## Computed density, band gap, formation energy and lattice parameter a of crystals of space group I4/m

The table lists 9 crystals of space group I4/m with their density, band gap, formation energy and lattice parameter a. We calculated these values with LDA, using Quantum ESPRESSO.

```
crystal,density (g/cm³),band gap (eV),formation energy (eV/atom),a (Å)
Sr2ZrHfO6,6.787,4.0,-3.7313,5.6677
Sr2HfTiO6,6.731,2.8,-3.6697,5.5428
Sr2ZrHfS2O4,5.833,2.6,-3.0225,5.7124
Sr2TiPtO6,7.357,1.1,-2.7516,5.4484
Ca2TiPtO6,6.345,1.0,-2.7248,5.3238
Sr2RuSnO6,6.646,0.0,-2.3299,5.5215
Sr2RuPbO6,7.306,0.0,-2.0821,5.6104
Sr2ZrHfS6,4.736,0.8,-1.9452,6.6800
BaFe2S4,4.800,0.0,-1.1078,7.2638
```

A higher formation energy usually goes with a smaller band gap in this set. Sr2ZrHfS6 and Sr2RuSnO6 run against this trend. Sr2ZrHfS6 has the higher formation energy (-1.9452 eV/atom against -2.3299 eV/atom). Yet its band gap is larger (0.8 eV against 0.0 eV).